Calculations with PBEsol, carried out in Quantum ESPRESSO, gave the formation energies of 14 crystals of space group Pm shown in the table. The mean atomic mass in the table was obtained from the chemical formula and was not a result of the calculations.

| crystal | formation energy (eV/atom) | mean atomic mass (u) |
|---|---|---|
| KInH2O2 | -1.11 | 31.3 |
| K2La2Si3CO12 | -2.49 | 32.2 |
| AlGa2BP3N | -0.39 | 35.5 |
| Ti5Nb2NiSi8 | -0.69 | 44.3 |
| CoNi2Si2Ge | -0.44 | 50.9 |
| AlGaIn4N6 | -0.28 | 53.3 |
| Ni6PtRuSi8 | -0.60 | 54.6 |
| BaSrIClF2 | -3.14 | 70.9 |
| Ga3SbAsP | -0.24 | 72.8 |
| Ni2PtSi2Ge | -0.45 | 73.5 |
| In2AsP | -0.20 | 83.9 |
| LiAg5Ge2 | -0.05 | 86.4 |
| Mg2GaIn2Hg | -0.10 | 91.4 |
| InCuAgSn | 0.01 | 101.2 |

A tendency was seen for the formation energy to be higher in crystals with a higher mean atomic mass. The trend was broken by BaSrIClF2 and AlGa2BP3N: although the mean atomic mass was higher for BaSrIClF2 (70.9 u) than for AlGa2BP3N (35.5 u), the formation energy of BaSrIClF2 was lower, at -3.14 eV/atom against -0.39 eV/atom. Ni2PtSi2Ge and AlGaIn4N6 were also an exception: Ni2PtSi2Ge had the higher mean atomic mass (73.5 u against 53.3 u), yet its formation energy was lower than that of AlGaIn4N6 (-0.45 eV/atom against -0.28 eV/atom). The formation energy ranged from -3.14 eV/atom for BaSrIClF2 to 0.01 eV/atom for InCuAgSn.